Formation energy and lattice parameter a of crystals of space group P2 that contain silicon

Using UPET 0.3.1 with PET-OMat-S, the formation energy and lattice parameter a were calculated for 15 crystals of space group P2 that contain silicon. The table below shows what came out.

```
crystal	formation energy (eV/atom)	a (Å)
ZrTiSi2Ge2	-0.4837	6.2320
ZrHfTi2Si4Ge4	-0.4635	6.2155
HfTiSi2Ge2	-0.4419	6.1941
Zr2TiMoSi8	-0.5111	6.0748
Si4GeSn3	0.1434	5.9305
HfMn3Fe3SiGe5	-0.2916	5.0446
Ti4TaSiGe6	-0.3592	5.0422
HfTa2Si2Ge4	-0.3365	4.9788
HfMn3Fe3Si6	-0.4968	4.9140
ZrTiVSi6	-0.4640	4.7752
TaNbWSi6	-0.4281	4.7446
TaNbVSi6	-0.4793	4.7180
TiTaVSi6	-0.4887	4.6982
TaVSi4	-0.4567	4.6873
WMoSi4	-0.3571	4.6213
```

Of all the crystals in the table, ZrTiSi2Ge2 has the largest lattice parameter a, at 6.2320 Å, and WMoSi4 has the smallest lattice parameter a, at 4.6213 Å. If we compare the lattice parameter a with the formation energy, no clear pattern appears. Knowing one of them here does not tell us much about the other. Taking the mean lattice parameter a over the 4 crystals that contain zirconium gives 5.8244 Å. For the remaining crystals, the mean is 5.0521 Å. We should add that whether every one of these crystals can be made is not something these calculations reveal. Some of them are only on paper.